Calculated bulk modulus and mean nearest-neighbour distance for a set of crystals that contain silicon

The table lists 10 crystals that contain silicon. For each, the bulk modulus and mean nearest-neighbour distance come from PBE calculations run in the unnamed plane-wave code.

```
crystal        structure  bulk modulus (GPa)  mean nearest-neighbour distance (Å)
SiGe2Pb3C6          P31m              122.13                                 2.02
Hf2SiSnO8          I-4m2              193.12                                 1.85
Zr2Hf2Si4SeS3       I4mm               76.82                                 2.62
Ti2CoNiSi2        P2_1/m              177.65                                 2.39
HfSi2             P6_422              138.19                                 2.68
SiGe           rock salt               82.74                                 2.62
Si3Sn2Pb3           P3m1               37.35                                 2.69
SiGe3Sn2          Cmc2_1               53.92                                 2.51
Si2SnC              Pmm2               95.48                                 2.11
SiC            rock salt              246.57                                 2.03
```

The bulk modulus is highest for SiC (246.57 GPa) and lowest for Si3Sn2Pb3 (37.35 GPa). There is a tendency for the bulk modulus to be lower in crystals whose mean nearest-neighbour distance is larger. HfSi2 and SiGe3Sn2 go against this. The mean nearest-neighbour distance of HfSi2 is larger (2.68 Å against 2.51 Å), but its bulk modulus is higher (138.19 GPa against 53.92 GPa). Close in mean nearest-neighbour distance (2.02 Å for SiGe2Pb3C6, 2.03 Å for SiC), the two differ clearly in bulk modulus: 122.13 GPa and 246.57 GPa.